Data for point defects in crystals that contain hydrogen: calculated maximum shift of a host atom and outward shift of the neighbours

The table below lists the maximum shift of a host atom and outward shift of the neighbours of 7 point defects in crystals that contain hydrogen. All values were calculated with PET-OMat-S in UPET.

\begin{tabular}{lrrrr}
\hline
crystal & crystal structure & defect & max. shift of a host atom (Å) & mean outward shift of neighbours (Å) \\
\hline
AlSnHN2 & P-6m2 & Al-on-Sn antisite, cell of 30 atoms & 0.1 & -0.1 \\
LiH & rock salt & H vacancy, cell of 53 atoms & 0.1 & 0.1 \\
AcH2 & fluorite & H vacancy, cell of 47 atoms & 0.0 & 0.0 \\
NaH & I4/mmm & Na vacancy, +0.5\% biaxial strain in the (001) plane, cell of 31 atoms & 0.2 & 0.2 \\
NaLi3H4 & Pm-3m & Li vacancy, cell of 31 atoms & 0.4 & 0.3 \\
ZrTiH2 & Pmmm & Zr-on-Ti antisite, cell of 32 atoms & 0.1 & 0.1 \\
ZnSiH6 & Imma & Si vacancy, cell of 31 atoms & 1.3 & -0.3 \\
\hline
\end{tabular}

Among these crystals the maximum shift of a host atom is largest for the Si vacancy in ZnSiH6 and smallest for the H vacancy in AcH2, with values of 1.3 Å and 0.0 Å. The outward shift of the neighbours does not follow the maximum shift of a host atom in any clear way across the crystals listed.